I used GPAW with PBE+D3(BJ) to calculate the band gap, elastic constant C12, volume per atom and elastic constant C44 of 7 crystals of space group R-3m. The table collects the results.

```
crystal  band gap (eV)  C12 (GPa)  volume per atom (Å³)  C44 (GPa)
As               0.000       35.0                20.961       54.2
Bi2S3            0.539       26.8                25.402       23.9
In2S3            0.484       43.6                21.953       15.3
GaS              1.433       30.4                21.783       10.9
CdI2             2.012       15.2                35.606        6.0
MgI2             3.264       13.6                33.629        5.6
CdBr2            2.758       18.1                28.996        5.5
```

The elastic constant C44 ranges from 5.5 GPa for CdBr2 to 54.2 GPa for As. As a rule, the band gap falls as the elastic constant C44 rises in this table, though not in every case. I note Bi2S3 and In2S3 as one departure from the rule. The elastic constant C44 of Bi2S3 (23.9 GPa) is higher than that of In2S3 (15.3 GPa), and still its band gap, 0.539 eV, is larger than 0.484 eV.

The band gaps here come from PBE+D3(BJ), which usually gives smaller values than measurements do.